The table lists the birefringence, effective electron mass, refractive index and minimum optical phonon frequency of 7 crystals that contain tantalum, calculated with PBEsol in VASP.

| crystal | structure | birefringence, extraordinary less ordinary index | electron mass (mₑ) | long-wavelength refractive index | min. optical phonon at Γ (cm⁻¹) |
|---|---|---|---|---|---|
| Mg4Ta2O9 | P-3c1 | −0.020 | 1.110 | 2.0 | 75 |
| LuTaO4 | I4_1/amd | 0.134 | 0.539 | 2.0 | 61 |
| Li2MgTa2O7 | I4/mmm | −0.083 | 0.429 | 2.2 | −211 |
| TaPbSbO6 | F-43m | 0.000 | 0.354 | 2.3 | −78 |
| RbLiTa2O6 | Fm-3m | 0.000 | 0.387 | 2.4 | −205 |
| TaAlPb2O6 | Fm-3m | 0.000 | 0.261 | 2.6 | 23 |
| TaRuP | half-Heusler | 0.000 | 0.285 | 4.4 | 222 |

A larger effective electron mass tends to go with a lower refractive index. RbLiTa2O6 and TaPbSbO6 go against this tendency: RbLiTa2O6 has the larger effective electron mass (0.387 mₑ against 0.354 mₑ), yet its refractive index is higher (2.4 against 2.3). The effective electron mass peaks at 1.110 mₑ for Mg4Ta2O9 and bottoms out at 0.261 mₑ for TaAlPb2O6. The table lists imaginary frequencies as negative numbers. Any negative value therefore tells us that the structure is unstable as given.